### Formation energies in a set of crystals of two elements

The formation energies shown for the following 12 crystals of two elements were obtained by calculation, with r2SCAN+D4 as the method and the unnamed code as the code. Mean atomic masses are derived from the formulas and are not outputs of the calculations.

| crystal | structure | mean atomic mass (u) | formation energy (eV/atom) |
|---|---|---|---|
| CaO | CsCl type | 28.0 | -2.781 |
| V2O5 | P2_1/m | 26.0 | -2.490 |
| V2O5 | C2/m | 26.0 | -2.334 |
| RhAl | CsCl type | 64.9 | -1.176 |
| PbSe | zinc blende | 143.1 | -0.406 |
| MoPt2 | Immm | 162.0 | -0.395 |
| NiSi2 | fluorite | 38.3 | -0.382 |
| CsH | Pm-3m | 67.0 | -0.312 |
| Ni3Ge | Pm-3m | 62.2 | -0.264 |
| InSb | Cmcm | 118.3 | -0.066 |
| GaAs | rock salt | 72.3 | -0.053 |
| SiC | rock salt | 20.0 | 0.474 |

The formation energy ranges from -2.781 eV/atom for CaO to 0.474 eV/atom for SiC. No clear trend links the formation energy to the mean atomic mass in the data shown. The 3 crystals that contain oxygen have a mean formation energy of -2.535 eV/atom, while the others have a mean of -0.287 eV/atom.